Volume per atom, density of states near the Fermi level and Fermi velocity computed for a set of crystals of two elements

We calculated volume per atom, density of states near the Fermi level and Fermi velocity for 12 crystals of two elements. All values come from revTPSS calculations carried out in VASP.

```json
[
  {"crystal": "InSn", "structure": "C2/m", "volume per atom (Å³)": 25.8, "DOS within 0.2 eV of the Fermi level (states/eV per atom)": 0.47, "mean Fermi velocity (×10⁵ m/s)": 13.35},
  {"crystal": "Si3Ge", "structure": "R-3m", "volume per atom (Å³)": 22.0, "DOS within 0.2 eV of the Fermi level (states/eV per atom)": 0.44, "mean Fermi velocity (×10⁵ m/s)": 8.49},
  {"crystal": "TiOs", "structure": "CsCl type", "volume per atom (Å³)": 14.4, "DOS within 0.2 eV of the Fermi level (states/eV per atom)": 0.19, "mean Fermi velocity (×10⁵ m/s)": 7.71},
  {"crystal": "WB2", "structure": "P6/mmm", "volume per atom (Å³)": 8.7, "DOS within 0.2 eV of the Fermi level (states/eV per atom)": 0.45, "mean Fermi velocity (×10⁵ m/s)": 7.39},
  {"crystal": "YSi2", "structure": "P6/mmm", "volume per atom (Å³)": 18.7, "DOS within 0.2 eV of the Fermi level (states/eV per atom)": 0.60, "mean Fermi velocity (×10⁵ m/s)": 6.83},
  {"crystal": "MnPd", "structure": "CsCl type", "volume per atom (Å³)": 14.6, "DOS within 0.2 eV of the Fermi level (states/eV per atom)": 0.51, "mean Fermi velocity (×10⁵ m/s)": 6.51},
  {"crystal": "MoB", "structure": "Cmcm", "volume per atom (Å³)": 10.3, "DOS within 0.2 eV of the Fermi level (states/eV per atom)": 0.45, "mean Fermi velocity (×10⁵ m/s)": 5.89},
  {"crystal": "GaRu", "structure": "CsCl type", "volume per atom (Å³)": 13.3, "DOS within 0.2 eV of the Fermi level (states/eV per atom)": 0.86, "mean Fermi velocity (×10⁵ m/s)": 4.96},
  {"crystal": "AgW", "structure": "Pmma", "volume per atom (Å³)": 15.9, "DOS within 0.2 eV of the Fermi level (states/eV per atom)": 0.69, "mean Fermi velocity (×10⁵ m/s)": 4.43},
  {"crystal": "MnCu3", "structure": "Cu3Au type", "volume per atom (Å³)": 12.0, "DOS within 0.2 eV of the Fermi level (states/eV per atom)": 0.62, "mean Fermi velocity (×10⁵ m/s)": 3.89},
  {"crystal": "MnMo", "structure": "CsCl type", "volume per atom (Å³)": 13.0, "DOS within 0.2 eV of the Fermi level (states/eV per atom)": 1.33, "mean Fermi velocity (×10⁵ m/s)": 3.68},
  {"crystal": "NdO", "structure": "zinc blende", "volume per atom (Å³)": 20.6, "DOS within 0.2 eV of the Fermi level (states/eV per atom)": 0.53, "mean Fermi velocity (×10⁵ m/s)": 0.70}
]
```

Of all the entries, InSn reaches the highest Fermi velocity and NdO the lowest, with 13.35 ×10⁵ m/s and 0.70 ×10⁵ m/s respectively. There is a general tendency for a higher Fermi velocity to go with a lower density of states near the Fermi level.

The tendency does not hold for GaRu and NdO. Although the Fermi velocity of GaRu is higher (4.96 ×10⁵ m/s compared with 0.70 ×10⁵ m/s), its density of states near the Fermi level of 0.86 states/eV per atom is higher than the 0.53 states/eV per atom of NdO. Here, too, the tendency does not hold. For InSn, the Fermi velocity is higher than for TiOs (13.35 ×10⁵ m/s and 7.71 ×10⁵ m/s), whereas the density of states near the Fermi level is higher (0.47 states/eV per atom and 0.19 states/eV per atom).